Calculated lattice parameter c, volume per atom and density are tabulated for 11 crystals of space group P6/mmm. Calculations were done with optB88-vdW in VASP. The mean atomic mass is not a calculated result. It follows from the formula.

<table>
<tr><th>crystal</th><th>c (Å)</th><th>mean atomic mass (u)</th><th>volume per atom (Å³)</th><th>density (g/cm³)</th></tr>
<tr><td>Ti</td><td>2.82</td><td>48</td><td>16.8</td><td>4.7</td></tr>
<tr><td>KZn9Co2</td><td>3.76</td><td>62</td><td>17.8</td><td>5.8</td></tr>
<tr><td>KAl9Co2</td><td>3.86</td><td>33</td><td>17.7</td><td>3.1</td></tr>
<tr><td>KGa9Co2</td><td>3.86</td><td>65</td><td>17.7</td><td>6.1</td></tr>
<tr><td>LaNi5</td><td>3.97</td><td>72</td><td>14.3</td><td>8.4</td></tr>
<tr><td>KMg9Co2</td><td>4.07</td><td>31</td><td>23.6</td><td>2.2</td></tr>
<tr><td>BaAu2</td><td>4.12</td><td>177</td><td>28.4</td><td>10.4</td></tr>
<tr><td>CoSn</td><td>4.21</td><td>89</td><td>17.0</td><td>8.7</td></tr>
<tr><td>KIn9Co2</td><td>4.27</td><td>99</td><td>24.1</td><td>6.8</td></tr>
<tr><td>LaB2</td><td>4.32</td><td>54</td><td>13.8</td><td>6.4</td></tr>
<tr><td>LaPt5</td><td>4.45</td><td>186</td><td>19.1</td><td>16.1</td></tr>
</table>

A higher density mostly goes with a larger lattice parameter c here. The trend is not followed by KZn9Co2 and KMg9Co2. The density of KZn9Co2 is higher (5.8 g/cm³, against 2.2 g/cm³ for KMg9Co2), while the lattice parameter c of KZn9Co2, at 3.76 Å, is smaller than the 4.07 Å of KMg9Co2. The tendency is also broken by BaAu2 and LaB2. The density of BaAu2 is higher than that of LaB2 (10.4 g/cm³ compared with 6.4 g/cm³), yet BaAu2 shows a smaller lattice parameter c (4.12 Å compared with 4.32 Å).